For this entry we calculated the minimum direct gaps of 12 crystals that contain silicon, using PBEsol as implemented in CP2K 2026.2. We did not relax the structures again here. They come from an earlier relaxation with r2SCAN. The mean atomic mass is not a calculated result. It follows directly from the formula.

| crystal | structure | minimum direct gap (eV) | mean atomic mass (u) |
|---|---|---|---|
| Zr3SiO8 | Pmmm | 1.351 | 36 |
| WSiO5 | I4mm | 1.670 | 42 |
| Hf3Si3N8 | P-6 | 2.248 | 52 |
| Hf2SiGeO8 | Imm2 | 2.455 | 49 |
| ZrHf2SiO8 | Cmmm | 2.521 | 50 |
| SiGeO4 | P-42_1m | 2.925 | 27 |
| SnSiO4 | Cc | 3.245 | 35 |
| SiP12O20 | I23 | 3.443 | 22 |
| Zr2SiGeO8 | I-4 | 4.261 | 34 |
| Si3N4 | P6_3/m | 4.368 | 20 |
| HfSi3O8 | C222 | 4.698 | 33 |
| SiO2 | P6_3/mmc | 5.465 | 20 |

Where the minimum direct gap is larger, the mean atomic mass is usually lower. Take ZrHf2SiO8 (minimum direct gap 2.521 eV, mean atomic mass 50 u) and Zr3SiO8 (minimum direct gap 1.351 eV, mean atomic mass 36 u). The first has the larger minimum direct gap, but its mean atomic mass is higher, which goes against the trend. The minimum direct gap ranges from 1.351 eV for Zr3SiO8 up to 5.465 eV for SiO2.